For 16 elemental crystals, the density, transverse speed of sound and shear modulus were calculated with PET-OMat-S using UPET, and the table gives the results.

| crystal | structure | density (g/cm³) | transverse speed of sound (km/s) | shear modulus (GPa) |
|---|---|---|---|---|
| Pt | hcp | 20.6 | 1.2 | 29.2 |
| Hf | P6/mmm | 13.3 | 2.0 | 51.9 |
| Hf | fcc | 13.2 | 1.7 | 39.1 |
| Co | fcc | 9.0 | 3.3 | 97.3 |
| Sb | bcc | 7.4 | 1.5 | 17.3 |
| Zr | fcc | 6.5 | 2.0 | 27.1 |
| Zr | hcp | 6.5 | 2.1 | 28.4 |
| La | fcc | 6.3 | 1.3 | 11.0 |
| As | Pm-3m | 6.1 | 2.3 | 31.9 |
| Se | Pm-3m | 5.8 | 0.8 | 4.2 |
| Ge | diamond | 5.0 | 2.9 | 42.0 |
| C | Ia-3 | 3.5 | 12.2 | 528.9 |
| C | P4_32_12 | 3.5 | 12.0 | 511.1 |
| Sc | hcp | 3.0 | 2.9 | 24.6 |
| Si | Ia-3 | 2.5 | 4.5 | 50.9 |
| Mg | R-3m | 1.8 | 3.2 | 17.6 |

Where the transverse speed of sound is higher, the shear modulus is usually higher too. The tendency fails for Mg and Hf (fcc). Although Mg has the higher transverse speed of sound, 3.2 km/s against 1.7 km/s, its shear modulus of 17.6 GPa is lower than the 39.1 GPa of Hf (fcc). C (Ia-3) has the highest shear modulus, 528.9 GPa, while Se has the lowest, 4.2 GPa.